For 10 crystals that contain aluminium, the density, volume per atom and formation energy were calculated with PBEsol. The program used was VASP. The table below shows the results. The mean atomic mass in the table is not a result of the calculations. It follows directly from the chemical formula.

| crystal | density (g/cm³) | volume per atom (Å³) | formation energy (eV/atom) | mean atomic mass (u) |
|---|---|---|---|---|
| TaAlCu (Imma) | 10.60 | 14.18 | −0.272 | 90 |
| TiAlRu6 (Pmm2) | 10.37 | 13.64 | −0.173 | 85 |
| LuTa2AlO8 (Immm) | 8.30 | 11.54 | −3.089 | 58 |
| AlGaIn2Te6 (P1) | 5.46 | 33.21 | −0.279 | 109 |
| Al10Cu3PtRh (Pm) | 5.12 | 16.40 | −0.286 | 51 |
| Al2Ga4As5N (Pm) | 4.93 | 20.26 | −0.338 | 60 |
| AlIn3SbAsP2 (Pm) | 4.86 | 26.90 | −0.171 | 79 |
| Al2In2SbAs3 (R3m) | 4.82 | 27.12 | −0.213 | 79 |
| GaAlAs2 (I-42d) | 4.48 | 22.83 | −0.372 | 62 |
| Sc5MnAl2C2 (I4/mmm) | 3.56 | 16.69 | −0.486 | 36 |

Crystals with a higher mean atomic mass mostly have a higher formation energy as well. This is a tendency, not a strict rule. Compare AlGaIn2Te6 and AlIn3SbAsP2. AlGaIn2Te6 has the higher mean atomic mass, 109 u against 79 u. Its formation energy, however, is lower: −0.279 eV/atom against −0.171 eV/atom. Of all crystals in the table, AlIn3SbAsP2 has the highest formation energy and LuTa2AlO8 the lowest.